Single layers compared by mean nearest-neighbour distance and in-plane Young's modulus

The mean nearest-neighbour distance and in-plane Young's modulus of 7 single layers were calculated with r2SCAN, using the unnamed plane-wave code, and are collected in the table.

```
crystal      mean nearest-neighbour distance (Å)  in-plane Young's modulus (N/m)
TaNbS4                                     2.466                             104
Al4Ga2Se3S3                                2.371                              81
Ga6Te2Se3S                                 2.448                              73
SnSe2                                      2.716                              64
ZrTiP2Cl2                                  2.489                              60
ZrHfP2Cl2                                  2.569                              60
SnPbSeS                                    2.653                              49
```

Crystals with a higher in-plane Young's modulus mostly have a smaller mean nearest-neighbour distance. Compare SnSe2 with ZrTiP2Cl2: the in-plane Young's modulus is 64 N/m and 60 N/m respectively, so SnSe2 has the higher in-plane Young's modulus, yet its mean nearest-neighbour distance is larger (2.716 Å against 2.489 Å). The mean nearest-neighbour distance ranges from 2.371 Å for Al4Ga2Se3S3 to 2.716 Å for SnSe2.